## Maximum shift of a host atom and gap between filled and empty levels of point defects in crystals that contain indium

Each row gives the calculated maximum shift of a host atom and gap between filled and empty levels of one of 12 point defects in crystals that contain indium (r2SCAN+rVV10, the unnamed code).

| crystal | crystal structure | defect | max. shift of a host atom (Å) | gap between filled and empty levels (eV) |
|---|---|---|---|---|
| ScAlGaInO6 | R3 | Al-on-In antisite, cell of 40 atoms | 0.23 | 4.1 |
| Sc3Ga2InN6 | P3m1 | Sc-on-In antisite, cell of 48 atoms | 0.05 | 1.5 |
| Sc3Al3GaIn4BN12 | P3 | In vacancy (site 3 of 4), cell of 23 atoms | 0.14 | 0.7 |
| GaInTeSe | – | Se vacancy, sheet, cell of 35 atoms | 0.18 | 0.5 |
| Al2In3As5 | R3m | Al vacancy (site 2 of 2), cell of 39 atoms | 2.16 | 0.0 |
| InAs | Imm2 | In vacancy, +2.25% biaxial strain in the (110) plane, cell of 31 atoms | 0.29 | 0.0 |
| Ga2InSbAs2 | Imm2 | In vacancy, −1% biaxial strain in the (001) plane, cell of 29 atoms | 0.57 | 0.0 |
| InCuSiSe4 | I-4 | Cu-on-In antisite, cell of 35 atoms | 0.23 | 0.0 |
| GaInCu2O4 | Pmma | In vacancy, cell of 31 atoms | 0.15 | 0.0 |
| AlIn2As2P | Imm2 | Al interstitial, cell of 31 atoms | 0.24 | 0.0 |
| InN | rock salt | F interstitial, cell of 33 atoms | 1.72 | 0.0 |
| GaIn3Se4 | P3m1 | Ga vacancy, cell of 31 atoms | 1.15 | 0.0 |

The gap between filled and empty levels mostly falls as the maximum shift of a host atom rises: a larger maximum shift of a host atom tends to come with a smaller gap between filled and empty levels. Compare the Al-on-In antisite in ScAlGaInO6 and the In vacancy in GaInCu2O4: the maximum shift of a host atom is 0.23 Å against 0.15 Å, so larger for the Al-on-In antisite in ScAlGaInO6, but the gap between filled and empty levels of the Al-on-In antisite in ScAlGaInO6, 4.1 eV, is larger than the 0.0 eV of the In vacancy in GaInCu2O4.

The 3 crystals that contain scandium average 0.14 Å in maximum shift of a host atom, the others 0.74 Å. The maximum shift of a host atom ranges from 0.05 Å for the Sc-on-In antisite in Sc3Ga2InN6 to 2.16 Å for the Al vacancy in Al2In3As5.